Formation energy and lattice parameter a, calculated for crystals of space group P3m1 that contain iodine

Using MACE-MPA-0 in MACE, the formation energy and lattice parameter a were calculated for 7 crystals of space group P3m1 that contain iodine, and the results are tabulated below.

```
crystal      formation energy (eV/atom)   a (Å)
MnCd3As2I2                      -0.2273  4.5233
Cu5AuI6                         -0.2345  4.3198
Li2Al2P2IBr                     -0.2627  4.2777
MnCdAsI                         -0.1217  4.1045
Mn2Cd2AsPI2                     -0.1153  4.0098
MnCdPI                          -0.1235  3.9384
LiCrAsI                         -0.3842  3.8689
```

MnCd3As2I2 has the largest lattice parameter a (4.5233 Å), while LiCrAsI has the smallest lattice parameter a (3.8689 Å). Sorting by formation energy does not bring the lattice parameter a into any clear order.